### Volume per atom, density and formation energy of crystals of two elements

Listed here are the volume per atom, density and formation energy of 14 crystals of two elements. All values were obtained from PET-MAD-S 1.6 calculations run in UPET 0.3.1.

| crystal | volume per atom (Å³) | density (g/cm³) | formation energy (eV/atom) |
|---|---|---|---|
| Li3Ge (Fm-3m) | 14.83 | 2.62 | −0.35 |
| RbBr (rock salt) | 41.73 | 3.29 | −2.10 |
| TiV (CsCl type) | 15.18 | 5.40 | 0.14 |
| Ge4C (I-4m2) | 17.89 | 5.62 | 0.41 |
| HgS (P6_3mc) | 26.14 | 7.39 | −0.23 |
| AlCu3 (Fm-3m) | 12.04 | 7.50 | −0.18 |
| RuSi (CsCl type) | 12.37 | 8.67 | −0.66 |
| NbIn (I4_1/amd) | 19.70 | 8.76 | 0.01 |
| InTl (Imma) | 28.32 | 9.36 | 0.02 |
| IrSn4 (Ccce) | 23.21 | 9.55 | −0.15 |
| AlPt (CsCl type) | 14.52 | 12.70 | −0.99 |
| NbW (P2_1/m) | 16.97 | 13.54 | −0.04 |
| W2Mo (Cmme) | 15.91 | 16.13 | 0.00 |
| PdPt (R-3m) | 15.11 | 16.56 | −0.07 |

The lowest formation energy is obtained for RbBr (−2.10 eV/atom) and the highest formation energy for Ge4C (0.41 eV/atom). Within this table, volume per atom cannot be predicted from formation energy in any evident way.